The table lists the extinction coefficient at 193 nm and reflectance at 589 nm of 6 crystals of two elements, calculated with mBJ in VASP 6.6.1. Before these calculations, all structures had been relaxed with HSE06. The column for mean atomic mass is derived from the formula alone.

```
crystal,extinction coefficient at 193 nm,reflectance at 589 nm (%),mean atomic mass (u)
MgSe (zinc blende),1.9,12.1,52
BAs (zinc blende),3.8,26.3,43
FeSi (P2_13),2.3,51.1,42
BP (zinc blende),2.7,23.9,21
BeO (P4_2/mnm),0.0,5.0,13
BeS (P4_2/mnm),0.2,13.7,21
```

As a tendency, the extinction coefficient at 193 nm grows with the reflectance at 589 nm across these crystals. Against this tendency, FeSi combines a higher reflectance at 589 nm than BAs (51.1 % against 26.3 %) with an extinction coefficient at 193 nm that is lower (2.3 against 3.8).